# Table of density, lattice parameter a, net spin moment per atom and formation energy for crystals of space group P3m1 that contain sulfur

The density, lattice parameter a, net spin moment per atom and formation energy in this table belong to 15 crystals of space group P3m1 that contain sulfur and result from calculations with rVV10 in VASP.

```
crystal     density (g/cm³)  a (Å)  net moment per atom (μB)  formation energy (eV/atom)
VWTe2S2                 6.9  3.418                      0.13                       -0.47
HfVSe2S2                5.7  3.578                      0.18                       -1.09
V3WTe4S4                6.2  3.383                      0.23                       -0.49
ReMoSe3S                7.5  3.310                      0.03                       -0.39
Re2TeS3                 8.1  3.321                      0.07                       -0.19
VRe3Se2S6               7.0  3.282                      0.14                       -0.44
Ti2CrSe2S4              4.0  3.469                      0.24                       -1.06
VMoTe3S                 6.4  3.519                      0.15                       -0.34
VW3Se2S6                6.9  3.251                      0.07                       -0.81
Ti2VSe2S4               4.0  3.442                      0.11                       -1.15
Re2SeS3                 8.0  3.265                      0.05                       -0.27
Ti3VSe2S6               3.8  3.376                      0.07                       -1.12
VMoSe3S                 5.6  3.330                      0.16                       -0.70
ReSnSeS3                6.0  3.630                      0.15                       -0.24
Ti2MnSe2S4              4.0  3.467                      0.33                       -1.07
```

The net spin moment per atom ranges from 0.03 μB for ReMoSe3S up to 0.33 μB for Ti2MnSe2S4. You can see a tendency for the lattice parameter a to be larger where the net spin moment per atom is larger. VRe3Se2S6 and Ti3VSe2S6 go against the tendency. The net spin moment per atom of VRe3Se2S6 is larger (0.14 μB, compared with 0.07 μB), and still its lattice parameter a is smaller: 3.282 Å compared with 3.376 Å. The 5 crystals that contain rhenium have a mean net spin moment per atom of 0.09 μB. The others average 0.17 μB.